**Elastic constant C44, bulk modulus, shear modulus and Fermi velocity of crystals of two elements**

The table below lists the elastic constant C44, bulk modulus, shear modulus and Fermi velocity of 9 crystals of two elements. All values were calculated with PW91 in SIESTA 5.4.2.

\begin{tabular}{lrrrrr}
\hline
crystal & structure & C44 (GPa) & bulk modulus (GPa) & shear modulus (GPa) & mean Fermi velocity (×10⁵ m/s) \\
\hline
NbH2 & fluorite & 81 & 176.55 & 75.86 & 5.3 \\
LiHg & CsCl type & 40 & 41.42 & 28.74 & 12.1 \\
VH2 & fluorite & 98 & 180.98 & 94.01 & 3.4 \\
ZrAs & rock salt & 35 & 122.73 & 61.20 & 7.3 \\
LiAg & CsCl type & 33 & 47.28 & 16.91 & 10.3 \\
LaO & rock salt & 53 & 124.75 & 66.74 & 7.0 \\
TiN & rock salt & 166 & 278.01 & 188.13 & 7.0 \\
YS & rock salt & 24 & 94.58 & 45.45 & 8.8 \\
AlIr & CsCl type & 135 & 232.46 & 93.07 & 4.3 \\
\hline
\end{tabular}

Of the crystals in the table, LiHg has the highest Fermi velocity, at 12.1 ×10⁵ m/s, and VH2 has the lowest Fermi velocity, at 3.4 ×10⁵ m/s. The Fermi velocity and the bulk modulus tend to move in opposite directions, so a higher Fermi velocity usually comes with a lower bulk modulus.

An exception is TiN: its Fermi velocity is higher than that of VH2 (7.0 ×10⁵ m/s against 3.4 ×10⁵ m/s), yet its bulk modulus is higher (278.01 GPa against 180.98 GPa). For the crystals that belong to the CsCl type, 3 in total, the mean Fermi velocity is 8.9 ×10⁵ m/s. For the rest it is 6.5 ×10⁵ m/s.